## Shear modulus and Debye temperature of crystals that contain silicon

UPET was used with PET-MAD-S 1.6+D3(BJ) for all entries. The table holds shear modulus and Debye temperature. It covers 15 crystals that contain silicon.

| crystal | shear modulus (GPa) | elastic Debye temperature (K) |
|---|---|---|
| SnSiO4 (P-42_1m) | 139.73 | 749 |
| HfSi4GeN8 (F-43m) | 143.85 | 766 |
| HfSiSe (P4/nmm) | 73.57 | 363 |
| Si4GeC5 (I-4m2) | 173.15 | 1001 |
| Si3GeO8 (P2/m) | 200.36 | 1052 |
| CdSiAs2 (I-42d) | 34.22 | 299 |
| Ru2SiGe (P2_1) | 72.61 | 390 |
| Cd2SiGeAs4 (I-4) | 31.39 | 278 |
| La6Ag2SiGeS14 (P3) | 31.09 | 296 |
| Zr3Si3N8 (R-3m) | 82.02 | 603 |
| Hf2TiSi3C6 (Cm) | 73.36 | 494 |
| Si2Ge2SnC (P3m1) | 55.09 | 418 |
| SiGeSn2O8 (Cmmm) | 128.90 | 690 |
| Zr2Zn4SiGeN8 (P1) | 70.68 | 513 |
| Si2SnN4 (Imma) | 199.63 | 917 |

Among these crystals, Si3GeO8 has the highest Debye temperature. Cd2SiGeAs4 has the lowest one. The shear modulus tends to follow the Debye temperature. Crystals whose Debye temperature is higher mostly have a shear modulus that is higher.

An exception is Zr2Zn4SiGeN8 compared with HfSiSe. Its Debye temperature is higher: 513 K versus 363 K. Its shear modulus is lower: 70.68 GPa versus 73.57 GPa. 3 of the crystals contain oxygen. Their mean Debye temperature is 830 K. For the others it is 528 K.